For 10 crystals that contain silver, we calculated the minimum direct gaps with SCAN in VASP, and the results are collected below. The crystal structures were relaxed beforehand with PBEsol. The mean atomic mass is not a calculated result. It follows directly from the chemical formula.

| crystal | structure | minimum direct gap (eV) | mean atomic mass (u) |
|---|---|---|---|
| Y2CuAgCl8 | P-4 | 3.35 | 52.74 |
| Al2CuAgCl8 | P-4 | 2.87 | 42.41 |
| KNaAgI3 | Pmm2 | 2.81 | 91.78 |
| YAgTeS | R3m | 1.94 | 89.11 |
| Ga2CuAgO4 | P-6m2 | 1.54 | 46.86 |
| InAgGe2O6 | R-3 | 1.44 | 46.39 |
| KAgTe | P4/nmm | 1.15 | 91.52 |
| Ag4BrCl3 | P4/mmm | 0.79 | 77.22 |
| In5AgS8 | F-43m | 0.51 | 67.03 |
| GaAgHg2S4 | Pmn2_1 | 0.46 | 88.38 |

The minimum direct gap ranges from 0.46 eV for GaAgHg2S4 up to 3.35 eV for Y2CuAgCl8. There is no clear trend linking the minimum direct gap to the mean atomic mass in this set. Taking only the 3 crystals that contain copper, the mean minimum direct gap is 2.59 eV. For the others it is 1.30 eV.